**Transverse speed of sound, Poisson's ratio and mean nearest-neighbour distance of crystals of space group R3m**

Below are the transverse speed of sound, Poisson's ratio and mean nearest-neighbour distance of 9 crystals of space group R3m. All values were calculated with PET-MAD-S 1.6, using UPET 0.3.1.

| crystal | transverse speed of sound (km/s) | Poisson's ratio | mean nearest-neighbour distance (Å) |
|---|---|---|---|
| Al3B2As3P2 | 4.12 | 0.23 | 2.20 |
| Ga4SbAs2P | 2.78 | 0.24 | 2.44 |
| Si6SnC | 4.12 | 0.25 | 2.16 |
| TiAlN2 | 5.21 | 0.28 | 1.92 |
| Pb4TeSe3 | 1.16 | 0.29 | 3.00 |
| TlSiP | 2.33 | 0.29 | 2.44 |
| AlIn4P5 | 2.74 | 0.29 | 2.49 |
| In5Sb3P2 | 2.04 | 0.30 | 2.66 |
| Cd5Te2SeS2 | 1.71 | 0.35 | 2.63 |

In the table, TiAlN2 has the highest transverse speed of sound, at 5.21 km/s, and Pb4TeSe3 has the lowest transverse speed of sound, at 1.16 km/s. In most cases, a crystal whose transverse speed of sound is higher has a smaller mean nearest-neighbour distance. Compare AlIn4P5 with TlSiP: the transverse speed of sound is 2.74 km/s and 2.33 km/s, so AlIn4P5 has the higher transverse speed of sound. The mean nearest-neighbour distance of AlIn4P5 (2.49 Å) is nevertheless larger than that of TlSiP (2.44 Å).